### Density of states near the Fermi level, degree of spin polarisation near the Fermi level and net spin moment per atom in a set of crystals of space group P2/m

Here we look at 9 crystals of space group P2/m. Their density of states near the Fermi level, degree of spin polarisation near the Fermi level and net spin moment per atom were calculated with WC, using FLEUR MaX-R8.1, and are given in the table. For the crystal structures we relied on a previous relaxation done with PBE. The mean atomic mass in the table is not a calculated result, since it follows directly from the formula.

| crystal | DOS within 0.2 eV of the Fermi level (states/eV per atom) | degree of spin polarisation (%) | mean atomic mass (u) | net moment per atom (μB) |
|---|---|---|---|---|
| MnFe7 | 0.98 | 45.0 | 55.7 | 2.0 |
| Mn2CoNi | 1.54 | 8.4 | 56.9 | 1.5 |
| Fe2CoNi | 0.97 | 65.0 | 57.3 | 1.9 |
| FeCo3Ni4 | 1.13 | 70.6 | 58.4 | 1.2 |
| ZnFe6Ge | 0.68 | 7.1 | 59.1 | 1.7 |
| Fe2Co2NiPd3 | 0.91 | 68.9 | 75.9 | 1.4 |
| CoNi2Pt | 1.35 | 70.8 | 92.8 | 0.9 |
| CoCu2Pt | 0.99 | 56.4 | 95.3 | 0.5 |
| Fe2NiPt3 | 0.97 | 53.7 | 125.9 | 1.3 |

Of all the crystals in the table, MnFe7 has the largest net spin moment per atom (2.0 μB) and CoCu2Pt the smallest (0.5 μB). Crystals with a larger net spin moment per atom mostly have a lower mean atomic mass. This does not hold for Fe2Co2NiPd3 and FeCo3Ni4, though: the net spin moment per atom of Fe2Co2NiPd3 is larger (1.4 μB compared with 1.2 μB), yet its mean atomic mass is higher than that of FeCo3Ni4 (75.9 u compared with 58.4 u).